# Calculated elastic constant C11, volume per atom, shear modulus and elastic constant C33 of crystals of two elements

For 6 crystals of two elements, the elastic constant C11, volume per atom, shear modulus and elastic constant C33 were calculated with PBE, using GPAW, and the results are collected in the table.

| crystal | structure | C11 (GPa) | volume per atom (Å³) | shear modulus (GPa) | C33 (GPa) |
|---|---|---|---|---|---|
| K2O | P-3 | 47.38 | 21.586 | 10 | 24.8 |
| TlSe | I4/mcm | 31.95 | 30.231 | 9 | 58.6 |
| MgTe | wurtzite | 51.65 | 34.430 | 12 | 55.9 |
| InAs | wurtzite | 85.19 | 29.412 | 25 | 99.3 |
| LiAl3 | I4/mmm | 122.05 | 16.454 | 35 | 101.3 |
| Y2O3 | P-3m1 | 242.22 | 13.665 | 44 | 172.6 |

The volume per atom spans from 13.665 Å³ for Y2O3 to 34.430 Å³ for MgTe. In most pairs of crystals, the one with the larger volume per atom has the lower shear modulus. The tendency does not hold for MgTe compared with K2O. With 34.430 Å³ its volume per atom is larger than the 21.586 Å³ of K2O, while its shear modulus of 12 GPa is higher than 10 GPa.